**Minimum direct gaps for a set of crystals that contain potassium**

For 9 crystals that contain potassium, the minimum direct gaps were calculated with PBEsol using CP2K 2026.2. The results are given below. Structural relaxation preceded these calculations and was carried out with PBE. The mean atomic mass in the table is taken from the chemical formula, not from the calculations.

```
crystal    structure  mean atomic mass (u)  minimum direct gap (eV)
KAlMo2O8       P-3m1                 32.16                      3.8
KSn4P3O12        R3c                 39.94                      3.7
K3NbO8         I-42m                 28.18                      2.8
KCO2            Pbam                 20.78                      2.7
KScSn2O6      P4/mmm                 41.75                      1.7
RbKAu6S4          Cm                119.55                      1.4
KInSe2         I-42d                 77.97                      1.3
KSn3P3          Pnma                 69.74                      1.1
KZn4PO3        P-6m2                 42.18                      0.4
```

Of the crystals listed, KAlMo2O8 has the largest minimum direct gap (3.8 eV) and KZn4PO3 the smallest minimum direct gap (0.4 eV). Crystals with a larger minimum direct gap tend to have a lower mean atomic mass. RbKAu6S4 and KZn4PO3 run against this tendency: RbKAu6S4 has the larger minimum direct gap (1.4 eV against 0.4 eV), yet its mean atomic mass is higher (119.55 u against 42.18 u).